For each of 13 crystals that contain germanium, the table gives the density, shear modulus and mean nearest-neighbour distance as calculated with SevenNet-0 in SevenNet.

```
crystal             density (g/cm³)  shear modulus (GPa)  mean nearest-neighbour distance (Å)
Ba3Cu3SiGe2 (R32)               5.4                 16.6                               2.7998
ThRu2Ge2 (I4/mmm)              10.4                 31.3                               2.6305
Cd2SiGeO6 (R3)                  6.2                 46.9                               1.9123
Ge9Pb (R3m)                     5.5                  9.3                               2.5156
Si3GeC (Cm)                     3.4                 36.9                               2.0168
ZnGeAs2 (R3m)                   5.0                 10.2                               2.4531
Nb2GeC (R-3m)                   7.6                 53.6                               2.3522
Hf2SiGeO8 (I-4m2)               7.1                 89.4                               1.7722
Mg10GeBi (C2)                   3.2                  7.0                               3.0941
NiPdGe2 (P2_1/c)                8.5                 20.2                               2.4337
VGeO4 (P-42_1m)                 5.2                 79.4                               1.9175
YTaSiGeO8 (I-4)                 6.5                 57.8                               1.7994
Be4SiGe3As4P4 (Cm)              3.9                 23.1                               2.2388
```

- A higher shear modulus mostly goes with a smaller mean nearest-neighbour distance in these crystals.
- A deviation: Ba3Cu3SiGe2 has shear modulus 16.6 GPa and mean nearest-neighbour distance 2.7998 Å, while Ge9Pb has shear modulus 9.3 GPa and mean nearest-neighbour distance 2.5156 Å. Although the shear modulus of Ba3Cu3SiGe2 is higher, its mean nearest-neighbour distance is larger.
- For the 4 members that contain oxygen, the mean shear modulus is 68.4 GPa. For all other members it is 23.1 GPa.